**Crystals that contain cadmium: volume per atom and density**

The table lists 11 crystals that contain cadmium together with their volume per atom and density, calculated with PET-OMat-S in UPET. The column of mean atomic masses does not derive from the calculations. It follows from the composition given by the formula.

```
crystal,structure,volume per atom (Å³),mean atomic mass (u),density (g/cm³)
Cd4Hg4Te7Se,P3m1,35.785,139.01,6.45
CdSb4,P2_1/c,33.985,119.89,5.86
MgZnCd3Te4Se,C222,33.240,101.63,5.08
Cd12Te2Se9S,Cm,30.569,97.79,5.31
MgCdSe2,Aem2,28.364,73.66,4.31
Cd5Te4S,I4/mmm,27.560,110.45,6.65
CdAs2,I4_122,26.631,87.42,5.45
Cd3HgS4,P3m1,26.382,83.26,5.24
ZnCd3Se2S2,Pm,26.303,78.08,4.93
CaCd3F8,Pm-3m,13.854,44.11,5.29
MgCdF4,Cmmm,13.714,35.45,4.29
```

With respect to the volume per atom, the extremes are Cd4Hg4Te7Se at 35.785 Å³ and MgCdF4 at 13.714 Å³. Crystals with a larger volume per atom tend to have a higher mean atomic mass as well. A counterexample is provided by Cd12Te2Se9S and Cd5Te4S. The volume per atom is 30.569 Å³ for Cd12Te2Se9S and 27.560 Å³ for Cd5Te4S, so that of Cd12Te2Se9S is larger. The mean atomic mass is 97.79 u for Cd12Te2Se9S and 110.45 u for Cd5Te4S, so that of Cd12Te2Se9S is lower. A further exception is MgCdSe2, whose volume per atom of 28.364 Å³ is larger than the 26.631 Å³ of CdAs2, while its mean atomic mass of 73.66 u is lower than that of CdAs2 (87.42 u). A mean volume per atom of 31.788 Å³ is found for the 4 crystals that contain tellurium, and one of 24.176 Å³ for the rest.